A computational survey of volume per atom, maximum atomic spin moment and formation energy in crystals of space group R-3

The table lists the volume per atom, maximum atomic spin moment and formation energy of 13 crystals of space group R-3, calculated at the PBE+U level with VASP. The mean atomic mass listed in the table is derived from the composition rather than from the calculations.

<table>
<tr><th>crystal</th><th>volume per atom (Å³)</th><th>mean atomic mass (u)</th><th>max. spin moment of an atom (μB)</th><th>formation energy (eV/atom)</th></tr>
<tr><td>MnTl2I6O18</td><td>16.77</td><td>56.0</td><td>3.15</td><td>−0.983</td></tr>
<tr><td>CrTl2I6O18</td><td>16.75</td><td>55.9</td><td>2.23</td><td>−1.000</td></tr>
<tr><td>Tl2NiC2O6</td><td>16.09</td><td>53.4</td><td>1.82</td><td>−1.573</td></tr>
<tr><td>KVBiO4</td><td>18.80</td><td>51.9</td><td>1.03</td><td>−1.972</td></tr>
<tr><td>BaCr2Co2O8</td><td>12.79</td><td>37.5</td><td>2.04</td><td>−1.939</td></tr>
<tr><td>LuV4Ni3O12</td><td>10.32</td><td>37.3</td><td>1.83</td><td>−2.237</td></tr>
<tr><td>V6ReO12</td><td>10.69</td><td>36.0</td><td>1.87</td><td>−2.388</td></tr>
<tr><td>BaMn4Cr3O12</td><td>10.86</td><td>35.3</td><td>3.92</td><td>−2.093</td></tr>
<tr><td>Cr3CdO7</td><td>12.69</td><td>34.6</td><td>2.24</td><td>−1.873</td></tr>
<tr><td>KV4Ni3O12</td><td>10.29</td><td>30.5</td><td>1.77</td><td>−1.983</td></tr>
<tr><td>Eu2ZnB6O12</td><td>11.21</td><td>29.8</td><td>6.74</td><td>−2.883</td></tr>
<tr><td>NaCr8O13</td><td>11.17</td><td>29.4</td><td>2.91</td><td>−2.206</td></tr>
<tr><td>Na6Cr7O14</td><td>11.08</td><td>26.9</td><td>2.95</td><td>−2.236</td></tr>
</table>

The volume per atom ranges from 10.29 Å³ for KV4Ni3O12 to 18.80 Å³ for KVBiO4. A larger volume per atom is, for the most part, accompanied by a higher formation energy. A counterexample is given by Eu2ZnB6O12 and KV4Ni3O12. With a volume per atom of 11.21 Å³, Eu2ZnB6O12 exceeds KV4Ni3O12 (10.29 Å³) in this respect, but its formation energy, −2.883 eV/atom, is lower than the −1.983 eV/atom found for KV4Ni3O12. A comparable exception arises for KVBiO4 and Tl2NiC2O6. The larger volume per atom belongs to KVBiO4 (18.80 Å³, compared with 16.09 Å³ for Tl2NiC2O6), but the formation energy of KVBiO4, −1.972 eV/atom, is lower than that of Tl2NiC2O6, −1.573 eV/atom. Crystals that contain thallium, 3 in number, show a mean volume per atom of 16.54 Å³, whereas the others show a mean of 11.99 Å³.